# Computed change in volume per atom and distance to the site's neighbours of selected point defects in crystals that contain silicon

For 13 point defects in crystals that contain silicon, the change in volume per atom and distance to the site's neighbours were calculated with VASP 6.6.1 at the PBE level and are given in the table.

```
crystal    crystal structure                                             defect  change in volume (%)  mean distance to neighbours (Å)
SiC                      R3m                                            14.3% B                  2.88                            2.016
HfTiSi2               P2_1/m      25% Zr, +3% biaxial strain in the (100) plane                  0.30                            2.762
Ta3WSi2                   C2                                           12.5% As                  0.57                            2.651
TiTaSi2C4               P3m1                                             25% Al                  2.18                            2.007
Si6SnC                   R3m                         Sb-doped, cell of 32 atoms                  5.15                            2.729
Si3Ge4Sn                Pmm2                                             25% As                  1.42                            2.603
PtSi                    Pnma                         Zn-doped, cell of 32 atoms                  0.14                            2.685
Si3GeO8                 Pmmm                                           4.17% Cl                  6.30                            2.150
Ti3TaSi4                Pmmm                                           12.5% As                  2.04                            2.828
Si4GeC3                I-42m                          N-doped, cell of 32 atoms                 -0.59                            1.989
ZnSiN2                   R3m                         Cu-doped, cell of 28 atoms                 -0.62                            1.998
Si2GeC                    Cm                         As-doped, cell of 32 atoms                  0.18                            2.376
Ni3PtSi4                  Pm  8.33% Co, −1.2% biaxial strain in the (010) plane                 -0.25                            2.479
```

A clear trend of the change in volume per atom with the distance to the site's neighbours is not found for these crystals. Si3GeO8 with 4.17% Cl has the largest change in volume per atom (6.30 %) and Cu-doped ZnSiN2 the smallest (-0.62 %). Although SiC with 14.3% B and N-doped Si4GeC3 are close in distance to the site's neighbours, at 2.016 Å and 1.989 Å, their change in volume per atom values of 2.88 % and -0.59 % are clearly different.